## Crystals with the zinc-blende structure: transverse speed of sound, lattice parameter a and maximum zone-centre phonon frequency without LO shift

Using VASP and the LDA method, we computed the transverse speed of sound, lattice parameter a and maximum zone-centre phonon frequency without LO shift for 15 crystals with the zinc-blende structure, and the table gathers them in one place.

```
crystal  transverse speed of sound (km/s)   a (Å)  max. phonon at Γ, no LO shift (cm⁻¹)
GaN                                 4.227  4.4607                                   553
MgO                                 4.053  4.5241                                   522
CuI                                 1.717  5.8730                                   156
ZnTe                                2.110  6.0061                                   190
BP                                  7.420  4.4985                                   817
TaC                                 2.654  4.7718                                   662
CdSe                                1.685  6.0247                                   176
ZnO                                 2.676  4.5042                                   409
GaSb                                2.419  6.0563                                   228
HgTe                                1.349  6.4556                                   116
InSb                                1.913  6.4609                                   178
GaBi                                1.740  6.2678                                   185
HgS                                 1.432  5.8360                                   184
BeSe                                3.562  5.0931                                   520
AlN                                 6.006  4.3509                                   666
```

The transverse speed of sound and the maximum zone-centre phonon frequency without LO shift are broadly linked, in that crystals with a higher transverse speed of sound mostly show a higher maximum zone-centre phonon frequency without LO shift. One exception is MgO. Its transverse speed of sound of 4.053 km/s is higher than the 2.654 km/s of TaC, but its maximum zone-centre phonon frequency without LO shift, at 522 cm⁻¹, is lower than that of TaC, at 662 cm⁻¹. Of all the crystals in the table, BP has the highest transverse speed of sound, at 7.420 km/s, and HgTe has the lowest, at 1.349 km/s.